In this round I calculated band gaps for 8 crystals that contain germanium using VASP with HSE06, and I list the values here. All structures were relaxed beforehand with PBEsol, and I kept them fixed for the calculations reported here. The mean atomic mass in the table is not a calculated result. It follows directly from the formula of each crystal.

```
crystal          band gap (eV)  mean atomic mass (u)
GeO2 (P4_2/mnm)          3.571                 34.88
Ge2SnS3 (Immm)           0.000                 60.02
GaGePbH (P3m1)           0.000                 87.64
Si2GeSn (Pmm2)           0.595                 61.88
Si2Ge (Imma)             1.024                 42.93
Si4Ge (R-3m)             1.110                 36.99
TiGeO4 (P2_1/c)          3.220                 30.75
GeCN2O (Cc)              5.760                 25.73
```

As far as I can see, the mean atomic mass tends to run against the band gap: where the band gap is larger, the mean atomic mass is usually lower. The trend does not hold for GeO2 and TiGeO4. Although the band gap of GeO2 is larger (3.571 eV compared with 3.220 eV), its mean atomic mass of 34.88 u is higher than the 30.75 u of TiGeO4. I split the table: the mean band gap is 4.184 eV for the 3 crystals that contain oxygen and 0.546 eV for the remaining ones.